For 8 crystals that contain carbon, the table gives the volume per atom and density. These are calculated values, obtained with PBEsol in VASP. The mean atomic mass is not a result of the calculations. It follows directly from the formula of each crystal.

```
crystal	structure	volume per atom (Å³)	density (g/cm³)	mean atomic mass (u)
MoBC	P-6m2	8.420	7.808	39.6
Ni3C	Pnma	8.976	8.699	47.0
Mg2Co3Ni3C2	P4mm	10.524	6.714	42.6
Ga2CS	R-3m	12.988	5.865	45.9
SiSn5C6	P31m	14.826	6.474	57.8
Nb6WAs5C2	P3m1	15.147	8.926	81.4
VAuGeC	R3m	16.457	8.389	83.1
La3CI5	P-1	36.734	5.340	118.1
```

The volume per atom is largest for La3CI5, at 36.734 Å³, and smallest for MoBC, at 8.420 Å³. In most of the table, the mean atomic mass grows with the volume per atom, so that a larger volume per atom tends to come with a higher mean atomic mass. Mg2Co3Ni3C2 and Ni3C go against the tendency. Although the volume per atom of Mg2Co3Ni3C2 is larger (10.524 Å³ versus 8.976 Å³), its mean atomic mass is lower than that of Ni3C (42.6 u versus 47.0 u).

Calculations of this kind do not tell us whether all of these crystals can actually be made. Some of them exist only on paper.